**Densities of states near the Fermi level computed for crystals that contain nickel**

The table lists the densities of states near the Fermi level of 9 crystals that contain nickel, as calculated with LDA in FLEUR MaX-R8.1. Relaxation of the crystal structures had been carried out with PBE in advance. Values of the mean atomic mass derive from the formula rather than from the calculations. It cannot be concluded from these calculations that all of the crystals can be made. Several exist only on paper.

| crystal | structure | mean atomic mass (u) | DOS within 0.2 eV of the Fermi level (states/eV per atom) |
|---|---|---|---|
| Ni3Pt3Si2Ge | P-6 | 98.90 | 0.3 |
| LiZr2InNi | Cmmm | 72.58 | 0.9 |
| Al3NiIrRu | P4mm | 72.15 | 0.3 |
| Ni2IrSi6 | I4/mmm | 53.12 | 0.2 |
| NiRu2Si6 | P-3m1 | 47.70 | 0.4 |
| NbNiSi4 | F222 | 43.99 | 0.7 |
| MgAlNi6C2 | P4/mmm | 42.75 | 0.6 |
| CoNi2Si6 | Immm | 38.31 | 0.2 |
| Al4Ni | I4/m | 33.32 | 0.4 |

The density of states near the Fermi level and the mean atomic mass do not appear to be related in any clear way here.